Substitution energy and maximum atomic spin moment of manganese-doped crystals

Below are substitution energy and maximum atomic spin moment for 7 manganese-doped crystals. The values were computed with LDA, using VASP 6.6.1.

| crystal | crystal structure | defect | substitution energy (eV) | max. spin moment of an atom (μB) |
|---|---|---|---|---|
| Cr2F5 | C2/c | Mn-doped, cell of 28 atoms | 0.08 | 4.446 |
| Mg5Te3Se2 | R-3m | Mn-doped, cell of 30 atoms | 2.59 | 4.138 |
| Ag | fcc | Mn-doped, cell of 27 atoms | 1.25 | 3.915 |
| Ge5Sn | P3m1 | Mn-doped, cell of 24 atoms | 1.71 | 2.852 |
| Cr5Te8 | C2/m | Mn-doped, cell of 26 atoms | 0.05 | 2.637 |
| Sc2AlInN4 | P2/m | Mn-doped, −0.5% biaxial strain in the (001) plane, cell of 32 atoms | 4.02 | 1.992 |
| AlCu | R-3m | Mn-doped, cell of 32 atoms | 0.38 | 1.948 |

The data show no clear dependence of maximum atomic spin moment on substitution energy. Of the crystals listed, Mn-doped Cr2F5 has the largest maximum atomic spin moment and Mn-doped AlCu the smallest.

All defects are neutral, and their energies are for atom exchange with the pure elements.